This table summarises the substitution energy, distance to the site's neighbours and change in volume per atom of 19 point defects in crystals that contain oxygen. Each value comes from a MACE-MPA-0+D3(BJ) calculation run in MACE.

```
crystal     crystal structure                                                               defect  substitution energy (eV)  mean distance to neighbours (Å)  change in volume (%)
GeO2                 P4_2/mnm                                           Al-doped, cell of 24 atoms                     −2.45                            1.900                 −1.15
HfO2                 I4_1/amd  Nb-doped, −0.5% biaxial strain in the (001) plane, cell of 30 atoms                      3.42                            2.024                 −0.87
BeO                  wurtzite                                            H-doped, cell of 72 atoms                      5.42                            1.721                 −0.53
LiNbZnO4               P4_122                                           Ta-doped, cell of 28 atoms                     −1.11                            2.014                 −0.08
MgO                    I4/mmm   N-doped, +0.8% biaxial strain in the (001) plane, cell of 54 atoms                      5.01                            2.076                  0.22
Mg3ZnO4                P4/mmm                                           Al-doped, cell of 32 atoms                     −1.50                            1.949                  0.30
HfTiO4                     Cm                                           Nb-doped, cell of 48 atoms                      0.85                            2.054                  1.09
ZrSiGe2O8                C2/m                                           Bi-doped, cell of 48 atoms                      7.40                            2.149                  1.13
MgCO3                    R-3c                                            N-doped, cell of 30 atoms                      4.72                            1.281                  1.25
GeSnO4                   P2/c                                            H-doped, cell of 24 atoms                      3.57                            2.086                  1.50
ZnGeO3                    R-3                                           In-doped, cell of 40 atoms                      1.88                            2.149                  2.32
Zn3Cd2O5                   Cm                                            S-doped, cell of 30 atoms                      1.47                            2.395                  2.37
ZrO2                   P2_1/c                                           Ce-doped, cell of 24 atoms                      0.20                            2.281                  2.61
ZrTi3O8                    Cm                                           Cl-doped, cell of 36 atoms                      2.56                            2.515                  2.84
MgZnO2                 P4/mmm    Sb-doped, +3% biaxial strain in the (001) plane, cell of 32 atoms                      3.40                            2.293                  2.86
Li16Nb2N8O                R-3                                           Na-doped, cell of 27 atoms                      1.55                            2.422                  3.97
Zn2SiO4                 I-42d                                           Sb-doped, cell of 28 atoms                      5.62                            1.929                  4.04
HfSnO4                  P-3m1                                            P-doped, cell of 24 atoms                      4.70                            2.530                  5.36
Ca2Ga2O5                 Ima2                                            P-doped, cell of 36 atoms                      6.48                            2.271                  6.57
```

P-doped HfSnO4 tops the table for distance to the site's neighbours with 2.530 Å, while N-doped MgCO3 comes last with 1.281 Å. There is a broad tendency for a larger distance to the site's neighbours to go with a larger change in volume per atom. For Bi-doped ZrSiGe2O8 and Sb-doped Zn2SiO4 the pattern is reversed: Bi-doped ZrSiGe2O8 has the larger distance to the site's neighbours (2.149 Å vs 1.929 Å) but the smaller change in volume per atom (1.13 % vs 4.04 %). The mean distance to the site's neighbours is 1.900 Å among the 4 crystals that contain magnesium and 2.163 Å among the rest.

Each defect is neutral, and its energy assumes that atoms are exchanged with the pure elements.